Computed density of states near the Fermi level and work function for a set of films with (110) faces

Each row gives the density of states near the Fermi level and work function of one of 12 films with (110) faces, as calculated with LDA in SIESTA 5.4.2.

```
crystal         crystal structure                     film  DOS within 0.2 eV of the Fermi level (states/eV per atom)  work function (eV)
Fe2PdPt(110)                 Pmmm                    8.7 Å                                                       0.95               5.231
Co2NiSi6(110)                Immm                    6.1 Å                                                       0.33               5.143
AlCo(110)               CsCl type                    9.9 Å                                                       0.57               4.909
FeRu(110)                       –   8 Å, Ru at the surface                                                       1.48               4.828
AlPt(110)               CsCl type                   17.3 Å                                                       0.36               4.804
AlNi(110)               CsCl type                   12.1 Å                                                       0.42               4.801
LiAg2(110)                      –   7 Å, Ag at the surface                                                       0.28               4.222
ZrTiSi2(110)               Pmn2_1                    9.7 Å                                                       0.56               4.137
MgAu(110)               CsCl type                    9.2 Å                                                       0.31               4.052
Mg2Al5Ni7(110)                  –  14 Å, Mg at the surface                                                       0.45               3.823
HfTaC2(110)                P4/mmm                    9.0 Å                                                       0.21               3.674
Li2ZnGe(110)                F-43m                    8.6 Å                                                       0.09               3.632
```

The tendency is clear but not strict: a higher density of states near the Fermi level usually means a larger work function. ZrTiSi2(110) goes against this: its density of states near the Fermi level is higher than that of Co2NiSi6(110) (0.56 states/eV per atom against 0.33 states/eV per atom), yet its work function is smaller (4.137 eV against 5.143 eV).